We calculated the maximum atomic spin moment and substitution energy of 15 point defects in crystals that contain nitrogen with PBE. The calculations used ABINIT 10.8.3. The table gives the results.

| crystal | crystal structure | defect | max. spin moment of an atom (μB) | substitution energy (eV) |
|---|---|---|---|---|
| Zr3Si3N8 | R3 | B-doped, cell of 28 atoms | 0.49 | 1.535 |
| Si2GeN4 | P1 | Sb-doped, cell of 28 atoms | 0.26 | 4.003 |
| Ga6AsN5 | P31m | Pb-doped, cell of 36 atoms | 0.17 | 2.896 |
| Sr2NCl | R-3m | In-doped, cell of 28 atoms | 0.18 | 2.001 |
| GaN | wurtzite | Mn-doped, +4.5% biaxial strain in the (0001) plane, cell of 36 atoms | 3.45 | 1.415 |
| Al5GaN6 | P31m | Pb-doped, cell of 36 atoms | 0.19 | 6.647 |
| AlGa2N3 | P3m1 | Hg-doped, cell of 24 atoms | 0.26 | 4.879 |
| AlCuSi2N4 | I-4 | Zn-doped, cell of 32 atoms | 0.16 | 2.909 |
| Si2N2O | Cmc2_1 | B-doped, cell of 30 atoms | 0.26 | 2.985 |
| Si5GeN8 | Pm | C-doped, cell of 28 atoms | 0.54 | 3.033 |
| Ge2SiN4 | P2_1/m | C-doped, cell of 28 atoms | 0.55 | 2.841 |
| LiSi2N3 | Cmc2_1 | Sb-doped, cell of 36 atoms | 0.29 | 6.562 |
| Sc2AlInN4 | C2/m | Pb-doped, cell of 32 atoms | 0.12 | 7.382 |
| BN | wurtzite | Ti-doped, cell of 48 atoms | 0.76 | 5.448 |
| AlBN2 | P3m1 | Pb-doped, cell of 36 atoms | 0.31 | 8.812 |

The maximum atomic spin moment ranges from 0.12 μB for Pb-doped Sc2AlInN4 to 3.45 μB for Mn-doped GaN. No clear trend connects the maximum atomic spin moment with the substitution energy in this set.

Neutral defects are assumed throughout. Energies refer to the pure elements as the source and sink of atoms.